This table lists the density of states near the Fermi level and mean nearest-neighbour distance of 10 crystals that contain ruthenium, which I calculated with r2SCAN in VASP 6.6.1. The column with the mean atomic mass comes from the formulas, not from the calculations.

```
crystal             DOS within 0.2 eV of the Fermi level (states/eV per atom)  mean nearest-neighbour distance (Å)  mean atomic mass (u)
Ti5AlRuC3 (R3m)                                                         0.425                                2.237                  40.3
AlRu (R-3m)                                                             0.647                                2.568                  64.0
V2RuMo (Heusler)                                                        0.427                                2.618                  74.7
TaNbCo5Ru (Pmm2)                                                        0.796                                2.554                  83.7
TaCo3Ru3Mo (P-4m2)                                                      0.843                                2.630                  94.6
RuMo (P-3m1)                                                            0.979                                2.681                  98.5
Nb2AgRu (P4/mmm)                                                        0.917                                2.763                  98.7
AgRu (R-3m)                                                             1.304                                2.724                 104.5
Ru3Sb (Cu3Au type)                                                      1.628                                2.774                 106.2
RhRu3W2Mo2 (Pm)                                                         0.752                                2.726                 120.7
```

The density of states near the Fermi level is highest for Ru3Sb, at 1.628 states/eV per atom, and lowest for Ti5AlRuC3, at 0.425 states/eV per atom. Crystals with a higher density of states near the Fermi level mostly have a larger mean nearest-neighbour distance as well. This does not hold for TaNbCo5Ru and V2RuMo: TaNbCo5Ru has the higher density of states near the Fermi level of the two, 0.796 states/eV per atom against 0.427 states/eV per atom, and still the smaller mean nearest-neighbour distance, 2.554 Å against 2.618 Å.

I should point out that these calculations say nothing about whether every crystal listed can actually be made. Some are known only on paper.